The table lists the density, formation energy, mean nearest-neighbour distance and net spin moment per atom of 8 crystals of space group P3m1 that contain oxygen, calculated with r2SCAN in VASP.

| crystal | density (g/cm³) | formation energy (eV/atom) | mean nearest-neighbour distance (Å) | net moment per atom (μB) |
|---|---|---|---|---|
| GdLuO3 | 9.4 | -3.768 | 2.27 | 1.40 |
| LaTiO3 | 5.9 | -3.187 | 2.17 | 0.20 |
| GdInO3 | 8.0 | -2.688 | 2.24 | 1.40 |
| MgCd2CoO4 | 5.5 | -1.556 | 2.04 | 0.38 |
| MgCd2NiO4 | 5.6 | -1.474 | 2.03 | 0.26 |
| Zn5CuO6 | 5.7 | -1.463 | 1.97 | 0.08 |
| Zn2CdCuO4 | 6.0 | -1.204 | 1.99 | 0.13 |
| CdCo7O8 | 5.5 | -1.117 | 1.97 | 1.31 |

For most crystals, the larger the mean nearest-neighbour distance, the lower the formation energy. GdInO3 and LaTiO3 go against this. GdInO3 has the larger mean nearest-neighbour distance (2.24 Å against 2.17 Å), yet its formation energy, -2.688 eV/atom, is higher than that of LaTiO3, -3.187 eV/atom.